**Bulk modulus, estimated Vickers hardness and Debye temperature of crystals of two elements**

The table below contains 6 crystals of two elements. For each of them it gives the bulk modulus, estimated Vickers hardness and Debye temperature, which were calculated with MEAM using LAMMPS.

| crystal | structure | bulk modulus (GPa) | estimated Vickers hardness (GPa) | elastic Debye temperature (K) |
|---|---|---|---|---|
| SiC | wurtzite | 229 | 21.96 | 1018.50 |
| Si5C3 | P-43m | 150 | 12.91 | 773.33 |
| AlN | zinc blende | 239 | 10.11 | 695.52 |
| AlN | wurtzite | 236 | 10.60 | 712.09 |
| SiC | zinc blende | 230 | 19.81 | 969.94 |
| Si7C | P-43m | 109 | 9.95 | 657.31 |

SiC (wurtzite) has the highest Debye temperature in this set, 1018.50 K, while Si7C has the lowest, 657.31 K. Ranking the crystals by Debye temperature gives exactly the ranking by estimated Vickers hardness, with no exceptions.